Outward shift of the neighbours, defect formation energy and maximum shift of a host atom of point defects in crystals that contain indium

Calculated values of outward shift of the neighbours, defect formation energy and maximum shift of a host atom are reported here for 13 point defects in crystals that contain indium. They were obtained with MACE at the MACE-MPA-0+D3(BJ) level.

| crystal | crystal structure | defect | mean outward shift of neighbours (Å) | defect formation energy (eV) | max. shift of a host atom (Å) |
|---|---|---|---|---|---|
| GaIn3Se3S | P3m1 | Se-on-S antisite, cell of 32 atoms | 0.039 | 0.1 | 0.040 |
| ScInN2 | P3m1 | Sc-on-In antisite, cell of 36 atoms | -0.080 | -3.7 | 0.141 |
| GaIn3N4 | P3m1 | N vacancy (site 2 of 4), cell of 31 atoms | -0.142 | 1.2 | 0.147 |
| Ga3InSe2S2 | P3m1 | In-on-Ga antisite (next to 1 In and 3 S), cell of 32 atoms | 0.129 | 0.2 | 0.161 |
| Al2In3As5 | R3m | In-on-Al antisite (site 1 of 2), cell of 40 atoms | 0.138 | 0.3 | 0.165 |
| GaInS2 | R3m | Ga-on-In antisite, cell of 28 atoms | -0.162 | -0.4 | 0.199 |
| InAlN2 | Pmc2_1 | In vacancy, cell of 31 atoms | 0.174 | 5.9 | 0.297 |
| Al3InN4 | P-43m | N vacancy, cell of 31 atoms | -0.030 | 3.6 | 0.400 |
| AlInO3 | R32 | In vacancy, cell of 39 atoms | 0.090 | 6.9 | 0.425 |
| InTe | R3m | Te vacancy (site 2 of 2), +1.2% biaxial strain in the (0001) plane, cell of 27 atoms | -0.515 | 1.4 | 0.573 |
| In2SeS | P-3m1 | S-on-In antisite (next to 1 In and 3 S), cell of 32 atoms | 0.056 | 2.2 | 0.587 |
| In4Se3S | P3m1 | In vacancy (site 2 of 4), cell of 31 atoms | -0.772 | 2.1 | 1.292 |
| Al2In3AsP4 | R3m | Al vacancy (site 1 of 2), cell of 29 atoms | -0.595 | 3.6 | 2.038 |

Across the table, the defect formation energy is highest for the In vacancy in AlInO3 (6.9 eV) and lowest for the Sc-on-In antisite in ScInN2 (-3.7 eV). In most cases, a crystal whose defect formation energy is higher also has a maximum shift of a host atom that is larger.

The In vacancy in InAlN2 and the In vacancy in In4Se3S provide a counterexample. The defect formation energy of the In vacancy in InAlN2 is higher (5.9 eV against 2.1 eV), but the maximum shift of a host atom of the In vacancy in InAlN2 is smaller (0.297 Å against 1.292 Å). The 5 crystals that contain aluminium have a mean defect formation energy of 4.1 eV, compared with 0.4 eV for the remainder. All defects are neutral, and their energies refer to atoms exchanged with the pure elements.